This table collects calculated change in volume per atom and distance to the site's neighbours for 9 point defects in crystals that contain titanium, obtained with MACE-MPA-0 in MACE.

| crystal | crystal structure | defect | change in volume (%) | mean distance to neighbours (Å) |
|---|---|---|---|---|
| TiSiO4 | P321 | 12.5% N | 3.0 | 1.806 |
| TiNbN2 | I4_1/amd | 12.5% S | 7.0 | 2.388 |
| NaTiBrN | R3m | 25% S | -2.6 | 3.064 |
| TiTa2O6 | C2/m | 8.33% N | -0.1 | 2.003 |
| TiSi2 | Fddd | 6.25% Sb, +2.4% biaxial strain in the (001) plane | 1.2 | 2.792 |
| HfTiC | R3m | 25% P, +0.5% biaxial strain in the (0001) plane | 1.8 | 2.385 |
| HfTiSi2 | Pmc2_1 | V-doped, cell of 32 atoms | -0.5 | 2.659 |
| TiAlCu2 | Heusler | 25% V | -1.2 | 2.597 |
| Ti4Al11Ni | P4mm | 9.09% Si | -1.3 | 2.763 |

Among these crystals, the change in volume per atom is largest for TiNbN2 with 12.5% S (7.0 %) and smallest for NaTiBrN with 25% S (-2.6 %). As a tendency, the distance to the site's neighbours decreases as the change in volume per atom increases, so crystals with a larger change in volume per atom mostly show a smaller distance to the site's neighbours. The tendency does not hold for TiSi2 with 6.25% Sb and TiAlCu2 with 25% V. Although the change in volume per atom of TiSi2 with 6.25% Sb is larger (1.2 % against -1.2 %), its distance to the site's neighbours is larger (2.792 Å against 2.597 Å).